The elastic constant C12, elastic constant C11, mean nearest-neighbour distance and shear modulus of 9 crystals that contain titanium were obtained from PET-MAD-S 1.6 calculations run in UPET, and the results are tabulated here.

```
crystal	C12 (GPa)	C11 (GPa)	mean nearest-neighbour distance (Å)	shear modulus (GPa)
CsTiTlBr6 (P3m1)	11	28	2.74	4.6
TiZnBr6 (R-3)	13	44	2.53	15.1
Ti3Zn2W (P4/mmm)	125	171	2.72	45.3
Ti2Al12WMo (I4/mmm)	25	292	2.67	88.9
TiMoC (P31m)	133	339	2.11	104.3
TiTa2Si2 (P4/mbm)	83	338	2.50	127.6
Ti3Nb3Al2C4 (P3m1)	95	360	2.26	134.0
Ti6NbN7 (R-3m)	139	436	2.12	145.4
ScTiN2 (R-3m)	114	451	2.16	170.2
```

The calculated mean nearest-neighbour distance was largest for CsTiTlBr6 (2.74 Å) and smallest for TiMoC (2.11 Å). Crystals with a larger mean nearest-neighbour distance mostly had a lower elastic constant C11. One counterexample was ScTiN2, whose mean nearest-neighbour distance of 2.16 Å was larger than that of TiMoC, at 2.11 Å. Its elastic constant C11, 451 GPa, was nevertheless higher than the 339 GPa found for TiMoC.